Effective electron mass and volume per atom across crystals that contain mercury

The table below lists the effective electron mass and volume per atom of 18 crystals that contain mercury, all calculated with PBE+D3(BJ) in VASP.

| crystal | electron mass (mₑ) | volume per atom (Å³) |
|---|---|---|
| Na2HgO2 (I4/mmm) | 0.55 | 15.39 |
| BeCdHgTe3 (P3m1) | 0.06 | 30.31 |
| HgH4C4N2Cl2 (C2/m) | 1.99 | 13.18 |
| CdHg3I8 (Pmm2) | 0.20 | 40.22 |
| SrHgPBr (Pmm2) | 0.28 | 29.29 |
| CdHg3Cl8 (P-42m) | 0.32 | 27.87 |
| CdHg3Br8 (P-42m) | 0.26 | 33.20 |
| HgSiO3 (C2/m) | 0.30 | 12.86 |
| CdHg3I3Br5 (Pmm2) | 0.23 | 35.86 |
| CdHgBr4 (C2/m) | 0.29 | 29.53 |
| CdHgCl4 (P-4m2) | 0.30 | 26.29 |
| Hg2GeO4 (Fddd) | 0.45 | 15.03 |
| TiHgCl2O2 (Pmm2) | 0.70 | 18.46 |
| MgHgBr2Cl2 (Cm) | 0.42 | 26.33 |
| MgHgCl4 (P-4m2) | 0.57 | 26.99 |
| ZnCdHg2I8 (I-42m) | 0.23 | 39.09 |
| Hg3Bi2S2Cl8 (C2/m) | 1.51 | 26.77 |
| ZnHgCl4 (P-4m2) | 0.49 | 26.37 |

The volume per atom is largest for CdHg3I8 (40.22 Å³) and smallest for HgSiO3 (12.86 Å³). Where the effective electron mass is larger, the volume per atom is mostly smaller, though not in every case. It does not hold for Hg3Bi2S2Cl8 against HgSiO3: effective electron mass 1.51 mₑ against 0.30 mₑ, but volume per atom 26.77 Å³ against 12.86 Å³, so the volume per atom of Hg3Bi2S2Cl8 is larger. Mean volume per atom: 38.39 Å³ for the 3 crystals that contain iodine, 23.86 Å³ for all the others.